For 8 crystals that contain zirconium I calculated the minimum direct gap, effective hole mass and volume per atom with PBE, using VASP. The results are in the table.

```
crystal       structure  minimum direct gap (eV)  hole mass (mₑ)  volume per atom (Å³)
ZrTiSn2O6        P4/mmm                      1.2            0.37                 13.48
Zr3HfS8            Pmm2                      1.0            0.40                 20.72
ZrTiPb2O6            Cm                      2.8            0.57                 14.20
ZrTiPb2O6          I4/m                      2.3            0.71                 13.45
ZrCoAs     half-Heusler                      1.9            1.23                 16.59
NaScZr2O6         I-42m                      3.1            1.30                 12.84
ZrGe2O6            Immm                      0.9            1.64                 10.37
ZrTiZn2O6            R3                      3.3            1.66                 11.36
```

The volume per atom ranged from 10.37 Å³ for ZrGe2O6 up to 20.72 Å³ for Zr3HfS8. There was a general tendency for a larger effective hole mass to go with a smaller volume per atom. One exception was ZrCoAs: its effective hole mass was larger than that of ZrTiSn2O6 (1.23 mₑ against 0.37 mₑ), yet its volume per atom was larger (16.59 Å³ against 13.48 Å³).

PBE usually gives volumes slightly larger than measured, and so densities slightly too low.